We calculate the surface energy and mean nearest-neighbour distance of 11 films that contain sodium with SevenNet-0 in SevenNet and collect the values in the table below.

| crystal | crystal structure | film | surface energy (J/m²) | mean nearest-neighbour distance (Å) |
|---|---|---|---|---|
| NaNbO3(11-20) | R3c | 5.5 Å | 0.6 | 2.0052 |
| Na2ZnSnO4(010) | C2/m | 4.7 Å | 1.2 | 2.0609 |
| NaTiO2(11-20) | R-3m | 7.5 Å | 0.8 | 2.0683 |
| NaNbO2(11-20) | P6_3/mmc | 6.0 Å | 1.4 | 2.0853 |
| NaInF4(11-20) | R-3m | 7.8 Å | 0.3 | 2.1306 |
| NaTaN2(11-20) | R-3m | 4.7 Å | 1.8 | 2.1478 |
| Na3BiO4(010) | P2/c | 13.4 Å | 0.6 | 2.2155 |
| Na3Ag2F5(010) | Immm | 4.9 Å | 0.3 | 2.3845 |
| NaAs(100) | P2_12_12_1 | 8.9 Å | 0.3 | 2.7148 |
| Na2CdFeAs2(001) | P-4m2 | 21.6 Å | 0.2 | 2.8108 |
| NaSb(001) | P2_1/c | 5.5 Å | 0.1 | 3.0332 |

Crystals with a higher surface energy mostly have a smaller mean nearest-neighbour distance. Compare NaTaN2(11-20) with NaNbO3(11-20): NaTaN2(11-20) has the higher surface energy (1.8 J/m² versus 0.6 J/m²) but the larger mean nearest-neighbour distance (2.1478 Å versus 2.0052 Å). The mean nearest-neighbour distance peaks at 3.0332 Å for NaSb(001) and bottoms out at 2.0052 Å for NaNbO3(11-20).